### Results for crystals of three elements (maximum atomic spin moment and degree of spin polarisation near the Fermi level)

Here are 8 crystals of three elements. For each I give the maximum atomic spin moment and degree of spin polarisation near the Fermi level as I calculated them at the WC level with Quantum ESPRESSO 7.5. The structures themselves come from an earlier relaxation with PBE.

| crystal | structure | max. spin moment of an atom (μB) | degree of spin polarisation (%) |
|---|---|---|---|
| MnCoB2 | Pmn2_1 | 1.65 | 47 |
| MnFePt6 | P4/mmm | 3.85 | 4 |
| FeNi3Si2 | P-3m1 | 0.99 | 8 |
| Fe5Co4Ni | P4/mmm | 2.84 | 66 |
| MnFeNi6 | P4/mmm | 3.27 | 40 |
| Mn2Ni2N | Cmmm | 2.47 | 23 |
| Li2VTe2 | P-4m2 | 2.52 | 100 |
| CoNiGe | P3m1 | 0.51 | 17 |

Maximum atomic spin moment and degree of spin polarisation near the Fermi level don't seem to be connected here in any obvious way. I averaged the maximum atomic spin moment separately: 2.81 μB for the 4 crystals that contain manganese, and 1.71 μB for the rest. The spread in maximum atomic spin moment is set by MnFePt6, at 3.85 μB, and CoNiGe, at 0.51 μB.